Computed mean nearest-neighbour distance, maximum zone-centre phonon frequency without LO shift and minimum optical phonon frequency for a set of crystals that contain lead

For 17 crystals that contain lead we collect here the mean nearest-neighbour distance, maximum zone-centre phonon frequency without LO shift and minimum optical phonon frequency, obtained from calculations with MACE-MPA-0 in MACE 0.3.16.

| crystal | structure | mean nearest-neighbour distance (Å) | max. phonon at Γ, no LO shift (cm⁻¹) | min. optical phonon at Γ (cm⁻¹) |
|---|---|---|---|---|
| LiAu2Sn2Pb | R3m | 2.804 | 229 | 31 |
| SnPb3S4 | Pm-3m | 2.989 | 117 | −110 |
| Li2SiPbO4 | P3_121 | 1.869 | 860 | −38 |
| KTlPb2I6 | P4/mmm | 3.416 | 127 | −42 |
| ZrSnPb2Se6 | Cm | 2.638 | 259 | 25 |
| BaSrPb2O6 | Imm2 | 2.277 | 606 | −50 |
| MgTi2PbO6 | I4mm | 1.947 | 817 | −39 |
| TaFePb2O6 | P4/mmm | 2.144 | 671 | −110 |
| Zr2SnPbO6 | P4/mmm | 2.269 | 736 | −171 |
| PbTiO3 | Amm2 | 1.986 | 587 | 60 |
| TaAlPb2O6 | P4/mmm | 2.116 | 676 | −44 |
| ScNbPb2O6 | P4/mmm | 2.173 | 715 | −209 |
| Pb3PN | Pm-3m | 2.686 | 79 | −235 |
| ZnPb6Te7 | R-3m | 3.206 | 139 | −38 |
| GeSnPb5C5 | Cm | 2.302 | 462 | 54 |
| ScTaPb2O6 | Pmm2 | 2.094 | 704 | −75 |
| MoPb2 | P6_422 | 2.988 | 130 | 41 |

Crystals with a larger mean nearest-neighbour distance mostly show a lower maximum zone-centre phonon frequency without LO shift, even if a few do not follow this pattern. Compare Zr2SnPbO6 with PbTiO3. Although Zr2SnPbO6 has the larger mean nearest-neighbour distance (2.269 Å versus 1.986 Å), its maximum zone-centre phonon frequency without LO shift of 736 cm⁻¹ is higher than that of PbTiO3, which is 587 cm⁻¹. The mean nearest-neighbour distance spans a range from 1.869 Å for Li2SiPbO4 to 3.416 Å for KTlPb2I6. Readers new to such tables should know that negative entries stand for imaginary frequencies. An imaginary frequency means the structure is not stable in the form given.